Mean nearest-neighbour distance, band gap and density of states near the Fermi level of crystals with the cubic perovskite structure that contain oxygen

This table contains 7 crystals with the cubic perovskite structure that contain oxygen. Their mean nearest-neighbour distance, band gap and density of states near the Fermi level were not taken from experiment but calculated with PBE in ABINIT 10.8.3. The column for the mean atomic mass is derived from the chemical formula of each crystal.

```
crystal  mean atomic mass (u)  mean nearest-neighbour distance (Å)  band gap (eV)  DOS within 0.2 eV of the Fermi level (states/eV per atom)
MgVO3                   24.65                               2.0281          0.000                                                        0.3
MgCrO3                  24.86                               2.0172          0.000                                                        0.7
MgNbO3                  33.04                               2.1618          0.000                                                        0.3
MgTaO3                  50.65                               2.1613          0.000                                                        0.3
TiBiO3                  60.97                               2.1473          0.000                                                        0.5
RuBiO3                  71.61                               2.1552          0.000                                                        0.7
BaTaO3                  73.26                               2.2292          0.000                                                        0.2
```

The mean nearest-neighbour distance and the density of states near the Fermi level largely run in opposite directions: the higher the density of states near the Fermi level, the smaller the mean nearest-neighbour distance in most cases. Against this tendency, the mean nearest-neighbour distance of RuBiO3 (2.1552 Å) is larger than that of MgVO3 (2.0281 Å), even though the density of states near the Fermi level of RuBiO3 (0.7 states/eV per atom) is higher than that of MgVO3 (0.3 states/eV per atom). The series MgVO3 2.0281 Å, MgNbO3 2.1618 Å, MgTaO3 2.1613 Å differs only in one element, taken from successive periods of the same group. The mean nearest-neighbour distance changes direction along the series.